For 11 crystals of space group P4/mmm I calculated the minimum direct gap and mean nearest-neighbour distance with TPSS, using VASP. The results are in the table. Mean atomic mass is taken from the formula and is not an output of the runs.

| crystal | minimum direct gap (eV) | mean nearest-neighbour distance (Å) | mean atomic mass (u) |
|---|---|---|---|
| Cs2CaV4O12 | 2.49 | 1.9041 | 36.9 |
| Cs2BaV4O12 | 2.74 | 1.9285 | 42.0 |
| Ba2TaAlO6 | 1.34 | 2.1408 | 57.9 |
| Cs2SrV4O12 | 2.62 | 1.9151 | 39.4 |
| KLaSn2O6 | 2.10 | 2.1980 | 51.1 |
| Ca2TiPbO6 | 1.54 | 2.1334 | 43.1 |
| Ca2ZrPbO6 | 1.52 | 2.2453 | 47.5 |
| Ba2TaInO6 | 2.00 | 2.1919 | 66.6 |
| SnPbTe2 | 0.16 | 3.2335 | 145.3 |
| HfTeF2 | 0.29 | 2.2430 | 86.0 |
| Mg2TeS | 1.48 | 2.8040 | 52.1 |

- The minimum direct gap ranges from 0.16 eV for SnPbTe2 to 2.74 eV for Cs2BaV4O12.
- On the whole, the mean atomic mass is lower where the minimum direct gap is larger.
- One pair that does not fit is Cs2BaV4O12 (minimum direct gap 2.74 eV, mean atomic mass 42.0 u) and Cs2CaV4O12 (minimum direct gap 2.49 eV, mean atomic mass 36.9 u). The minimum direct gap of Cs2BaV4O12 is larger, and still its mean atomic mass is higher.
- I see the same break in the pattern for KLaSn2O6 compared with Ca2TiPbO6. KLaSn2O6 has a larger minimum direct gap, 2.10 eV to 1.54 eV, while its mean atomic mass (51.1 u) is higher than that of Ca2TiPbO6 (43.1 u).
- Mean minimum direct gap: 0.64 eV for the 3 crystals that contain tellurium, 2.04 eV for the others.
- In the series Cs2CaV4O12 2.49 eV, Cs2SrV4O12 2.62 eV, Cs2BaV4O12 2.74 eV, where one element is replaced by the next one down its group, the minimum direct gap increases each time.